Calculated electron affinity and band gap for sheets that contain sulfur

For 12 sheets that contain sulfur I calculated the electron affinity and band gap with rSCAN, using VASP, and collected the results below. Before these calculations, the structures had been relaxed with PBE+D3(BJ).

```
crystal                      form  electron affinity (eV)  band gap (eV)
WSeS                     2 layers                    3.53           1.18
GaS         turned 180°, S over S                    3.85           2.55
WS2                      3 layers                    4.13           1.26
MoS2                     5 layers                    4.49           0.97
In2SeS                   2 layers                    4.67           1.60
Bi4Te2Se3S               2 layers                    4.86           0.62
PtSnS4                   3 layers                    5.25           1.09
Sn2Se3S                  2 layers                    5.36           0.99
Zr2Hf3S10                2 layers                    5.36           1.35
SnS2                     3 layers                    5.41           1.62
ZrS2        turned 180°, S over S                    5.51           1.25
ZrSnS4               single layer                    6.33           0.58
```

The band gap runs from 0.58 eV for ZrSnS4 up to 2.55 eV for GaS. Sorting by electron affinity tells little about band gap. The two look unrelated in this set.